# Crystals of space group R-3m: density and volume per atom

This table holds calculated density and volume per atom for 11 crystals of space group R-3m. The calculations used rev-vdW-DF2 and were run in VASP 6.6.1. The mean atomic mass needs no calculation. It is fixed by the formula.

```
crystal    mean atomic mass (u)  density (g/cm³)  volume per atom (Å³)
HfGeCl6                      58              2.8                34.627
O                            16              1.5                17.891
SnSb2Te4                    125              6.4                32.597
Bi2Sb2Se3                   128              7.2                29.579
La2GeCl2                     84              4.6                30.352
NaAl2As2                     45              3.4                22.389
InPbSe                      134              6.6                33.434
CdMoCl6                      53              2.8                31.767
Bi2TeI                      168              7.4                37.862
TaSeS                        97              7.8                20.689
InSe                         97              5.3                30.101
```

Crystals with a higher density mostly have a higher mean atomic mass as well. TaSeS and InPbSe go against this tendency. TaSeS has the higher density of the two (7.8 g/cm³ against 6.6 g/cm³). Yet its mean atomic mass is lower: 97 u against 134 u. InPbSe has the heavier atoms, yet it is less dense than TaSeS. Its atoms take up more room: 33.434 Å³ per atom against 20.689 Å³. Density is the mean atomic mass divided by the volume per atom, so the larger volume outweighs the heavier atoms.